# Table of calculated minimum optical phonon frequency and elastic constant C44 for crystals that contain cobalt

Calculations with EAM in LAMMPS were carried out for 10 crystals that contain cobalt. The table gives the resulting minimum optical phonon frequency and elastic constant C44.

```
crystal            min. optical phonon at Γ (cm⁻¹)  C44 (GPa)
CoNi3Ag4 (R3m)                               34.71      36.88
CoCu2Pt (P4mm)                              100.54      83.80
Fe3Co2Pt (P-3m1)                            120.82      69.03
Fe2Co2NiPt (P4mm)                           108.35     123.13
TiTaCo6 (P4/mmm)                            122.02      99.20
Fe2Co3Ni (P3m1)                              56.91      42.74
FeCo2Pd (P-6m2)                              75.24      47.54
FeCo2Ni (P4/mmm)                            202.15     104.86
Co5CuPt2 (P3m1)                              35.15      51.82
Co2Cu2Pt (R3m)                               51.33      45.56
```

The highest elastic constant C44 in the table belongs to Fe2Co2NiPt (123.13 GPa), the lowest to CoNi3Ag4 (36.88 GPa). There is a general tendency for the elastic constant C44 to be higher in crystals with a higher minimum optical phonon frequency.

Not every pair follows the trend, however. TiTaCo6 has a higher minimum optical phonon frequency than Fe2Co2NiPt, with 122.02 cm⁻¹ compared with 108.35 cm⁻¹, but its elastic constant C44 of 99.20 GPa is lower than the 123.13 GPa of Fe2Co2NiPt. Another exception is found for Fe2Co3Ni and Co5CuPt2. Although Fe2Co3Ni has the higher minimum optical phonon frequency, at 56.91 cm⁻¹ against 35.15 cm⁻¹, its elastic constant C44 of 42.74 GPa is lower than the 51.82 GPa obtained for Co5CuPt2.